# Calculated mean nearest-neighbour distance and elastic constant C12 of crystals that contain strontium

I computed the mean nearest-neighbour distance and elastic constant C12 of 11 crystals that contain strontium at the SevenNet-0+D3(BJ) level with SevenNet 0.13.0, and the table below summarizes the values.

```
crystal            structure  mean nearest-neighbour distance (Å)  C12 (GPa)
SrLi3GaTe4             P-43m                                 2.76         16
Na4SrTe2F2            P4/mmm                                 2.62         21
Sr2TaInO6             P4/mmm                                 2.16         80
BaSrZr2O6              Fm-3m                                 2.28         84
SrCaHf2O6             P4/mmm                                 2.21         81
CsSrI3      cubic perovskite                                 3.45          5
SrTaNO2                 P4mm                                 2.12         98
SrLi3ScTe4             P-43m                                 2.85         22
SrLi3InTe4             P-43m                                 2.86         18
SrZrI2O2                P4mm                                 2.57         33
SrTaSbO6               F-43m                                 2.07         80
```

In general, the mean nearest-neighbour distance is smaller where the elastic constant C12 is higher, though not in every case. This does not hold for BaSrZr2O6 and SrTaSbO6. Although the elastic constant C12 of BaSrZr2O6 is higher (84 GPa compared with 80 GPa), its mean nearest-neighbour distance of 2.28 Å is larger than the 2.07 Å of SrTaSbO6. Of the crystals in the table, CsSrI3 has the largest mean nearest-neighbour distance (3.45 Å) and SrTaSbO6 the smallest (2.07 Å).

Whether all of these crystals can be prepared is not something these calculations show. Several exist only as hypothetical structures.